# Calculated net spin moments per atom for crystals that contain oxygen

For 10 crystals that contain oxygen, we calculated the net spin moments per atom with r2SCAN, using VASP. The results are collected in the following table. The structures used here come from an earlier relaxation with PBE+U. The mean atomic mass in the table is not a calculated result. It follows directly from the formula.

```
crystal       structure  net moment per atom (μB)  mean atomic mass (u)
BaMn2Ga2O6        I-42m                     0.000                  43.9
ScCoBO4          Pmc2_1                     0.000                  25.5
VAuO4              C2/c                     0.000                  52.0
Mn8Cd3CoO16        C222                     0.107                  39.0
Ni2CuO4          spinel                     0.143                  35.0
Na4NiO3              Cc                     0.250                  24.8
MnTlGe2O6          C2/c                     0.400                  50.1
Ba4La2Ni6O13       Fmmm                     0.463                  55.5
Zn2FeBiO6        Cmc2_1                     0.477                  49.2
VIn2Ni3O8          R-3m                     0.500                  41.8
```

For these crystals, the net spin moment per atom and the mean atomic mass appear to be unrelated.